**Screening results: volume per atom, maximum zone-centre phonon frequency without LO shift and minimum optical phonon frequency for crystals of two elements**

For this screening we calculated the volume per atom, maximum zone-centre phonon frequency without LO shift and minimum optical phonon frequency of 10 crystals of two elements using r2SCAN+D3(BJ) as implemented in the unnamed plane-wave code, and the results are collected in the table. The mean atomic mass listed for each crystal is fixed by its formula and is not an outcome of the calculations.

```
crystal  structure  volume per atom (Å³)  mean atomic mass (u)  max. phonon at Γ, no LO shift (cm⁻¹)  min. optical phonon at Γ (cm⁻¹)
WSe2        Pmn2_1                  21.2                113.93                                 302.0                            10.34
GaTe          C2/m                  30.5                 98.66                                 285.8                            41.06
In2S3       Cmc2_1                  23.8                 65.16                                 361.9                            40.82
In2O3         R-3c                  12.7                 55.53                                 618.3                           128.94
TeO2          Aea2                  14.3                 53.20                                 642.2                           −40.80
SnO2     CdI2 type                  13.3                 50.24                                 520.5                           419.49
SnO2        P6_222                  22.6                 50.24                                 926.9                           −95.27
SrO2          Cmcm                  17.1                 39.87                                 889.2                            84.97
GeO2     CdI2 type                  10.9                 34.88                                 620.9                           431.15
SiO2     CdI2 type                   9.3                 20.03                                 864.4                           568.37
```

Crystals with a higher minimum optical phonon frequency mostly have a smaller volume per atom, though the trend is not strict. Not every crystal fits, though. GaTe has a minimum optical phonon frequency of 41.06 cm⁻¹ against −40.80 cm⁻¹ for TeO2, but its volume per atom, at 30.5 Å³, is larger than the 14.3 Å³ of TeO2. Splitting the table helps here: crystals that contain oxygen (7 of them) average 14.3 Å³ in volume per atom, the remaining ones 25.2 Å³. At the top of the range, the volume per atom of GaTe is largest, at 30.5 Å³. At the bottom sits SiO2, with 9.3 Å³. A clean group trend shows up in SiO2 9.3 Å³, GeO2 10.9 Å³, SnO2 (CdI2 type) 13.3 Å³. As one element moves down its group, the volume per atom goes up each time.

The table lists the phonon frequencies, with imaginary frequencies written as negative numbers. An imaginary frequency means the structure would not stay in this form.